Calculations with PBEsol in Quantum ESPRESSO gave the lattice parameter a and maximum atomic spin moment of the 10 crystals of space group P2_13 listed here.

\begin{tabular}{lrr}
\hline
crystal & a (Å) & max. spin moment of an atom (μB) \\
\hline
MnPb & 5.387 & 3.301 \\
MnGe & 4.683 & 1.970 \\
LiCrF3 & 6.046 & 3.177 \\
MnSn & 5.083 & 2.397 \\
FeSn & 4.991 & 1.498 \\
LiMnF3 & 6.094 & 4.159 \\
LiFeF3 & 5.986 & 3.403 \\
FePb & 5.269 & 2.482 \\
FeGe & 4.596 & 1.118 \\
CrGe & 4.701 & 0.746 \\
\hline
\end{tabular}

At 4.159 μB, LiMnF3 showed the largest maximum atomic spin moment of the table. CrGe showed the smallest maximum atomic spin moment, at 0.746 μB. A larger maximum atomic spin moment generally went together with a larger lattice parameter a.

One exception was MnPb: its maximum atomic spin moment was larger than that of LiCrF3 (3.301 μB against 3.177 μB), yet its lattice parameter a was smaller (5.387 Å against 6.046 Å). For FeGe 1.118 μB, FeSn 1.498 μB, FePb 2.482 μB, in which one element moved down its group, the maximum atomic spin moment went up at every step.